### Computed volume per atom and density of selected crystals of three elements

We calculated the volume per atom and density of 12 crystals of three elements with PBE, using VASP 6.6.1. The results are collected in the table. Unlike the other columns, the mean atomic mass is taken from the formula, not from the calculations.

| crystal | volume per atom (Å³) | mean atomic mass (u) | density (g/cm³) |
|---|---|---|---|
| CaLiF3 (P4/mbm) | 11.04 | 20.80 | 3.13 |
| NbAl4N3 (Im-3m) | 12.11 | 30.36 | 4.16 |
| TiAl4Ni3 (P4/mmm) | 13.13 | 41.48 | 5.25 |
| Ga3SbN2 (P6mm) | 16.00 | 59.82 | 6.21 |
| TaW6Ge (P4mm) | 16.22 | 169.58 | 17.36 |
| TmTaSe4 (P4/mmm) | 23.75 | 110.96 | 7.76 |
| Ga3InAs4 (Amm2) | 25.24 | 77.96 | 5.13 |
| HfBiBr2 (P4/mmm) | 26.28 | 136.82 | 8.64 |
| MgCd2Se3 (P-4m2) | 27.29 | 81.01 | 4.93 |
| WCl4F2 (Imm2) | 32.05 | 51.95 | 2.69 |
| BeHg3Te4 (I-42m) | 32.59 | 140.15 | 7.14 |
| Hf2SnTe6 (P-31m) | 33.34 | 137.92 | 6.87 |

As a rule, the mean atomic mass is higher where the density is higher, though the rule is not strict. Compare NbAl4N3 with WCl4F2. The density of NbAl4N3 is higher (4.16 g/cm³ against 2.69 g/cm³), while its mean atomic mass is lower (30.36 u against 51.95 u), contrary to the tendency. Why is WCl4F2 less dense than NbAl4N3 when its atoms are heavier? Density is the mean atomic mass divided by the volume per atom, and the volume per atom of WCl4F2 is 32.05 Å³, compared with 12.11 Å³ for NbAl4N3. The larger volume more than makes up for the greater mass. We also find the tendency broken for TiAl4Ni3 relative to MgCd2Se3. Even though the density of TiAl4Ni3 is higher (5.25 g/cm³, against 4.93 g/cm³ for MgCd2Se3), the computed mean atomic mass of TiAl4Ni3, 41.48 u, is lower than the 81.01 u obtained for MgCd2Se3. The volume per atom of MgCd2Se3 is 27.29 Å³, that of TiAl4Ni3 only 13.13 Å³. This difference accounts for the lower density of MgCd2Se3, despite its heavier atoms, because density is the mean atomic mass divided by the volume per atom.